# Maximum zone-centre phonon frequency without LO shift, mean nearest-neighbour distance and minimum optical phonon frequency across crystals of space group Pm-3m

Here we turn to 11 crystals of space group Pm-3m. Their maximum zone-centre phonon frequency without LO shift, mean nearest-neighbour distance and minimum optical phonon frequency, as calculated with PET-OMat-S in UPET 0.3.1, are listed in the table that follows.

| crystal | max. phonon at Γ, no LO shift (cm⁻¹) | mean nearest-neighbour distance (Å) | min. optical phonon at Γ (cm⁻¹) |
|---|---|---|---|
| Ti4C3N | 594.80 | 2.157 | 286.99 |
| Mg4N | 392.15 | 2.388 | 197.35 |
| YTi3N4 | 678.11 | 2.218 | 158.26 |
| Ca3BiN | 286.39 | 2.663 | 98.58 |
| K8SeS3 | 166.46 | 3.255 | 64.05 |
| La3CoBr3 | 167.67 | 3.013 | -48.13 |
| Zr3VC4 | 578.46 | 2.297 | -56.73 |
| Ca3CS | 385.34 | 2.658 | -96.71 |
| Zr3WN4 | 498.68 | 2.265 | -147.67 |
| AlSn3N | 106.58 | 2.584 | -198.13 |
| CdSn3O4 | 173.54 | 2.519 | -289.76 |

On the whole, crystals with a higher maximum zone-centre phonon frequency without LO shift tend to have a smaller mean nearest-neighbour distance, although the trend is not without exceptions. The tendency does not hold for Ca3BiN and AlSn3N. With a higher maximum zone-centre phonon frequency without LO shift (286.39 cm⁻¹ against 106.58 cm⁻¹), Ca3BiN still has a larger mean nearest-neighbour distance (2.663 Å against 2.584 Å). The phonon table uses negative numbers to mark imaginary frequencies. Wherever such a value appears, the structure is not stable in this form.